Crystals of space group Pmc2_1 and their band gaps

For 6 crystals of space group Pmc2_1, we calculated the band gaps with AM05, running SIESTA 5.4.2. Here is what came out. For the geometry, we relied on structures relaxed earlier with PBE. The mean atomic mass is given by the formula of each crystal and is not an output of the calculations. These calculations don't settle whether each crystal can be made. A few of them exist only on paper so far.

```
crystal	band gap (eV)	mean atomic mass (u)
HfCo2WSi2	0.00	89.4
GaInAsP	0.37	72.6
NiPdSi2	0.00	55.3
CoNiSiGe	0.00	54.6
TaNbO5	2.54	50.6
ScAlN2	2.90	25.0
```

Where the mean atomic mass is higher, the band gap is usually smaller. GaInAsP and CoNiSiGe go against this. The mean atomic mass of GaInAsP is higher (72.6 u versus 54.6 u), but its band gap, 0.37 eV, is larger than the 0.00 eV of CoNiSiGe. For the 3 crystals that contain silicon, the band gap comes to 0.00 eV on average, against 1.94 eV for the remaining ones.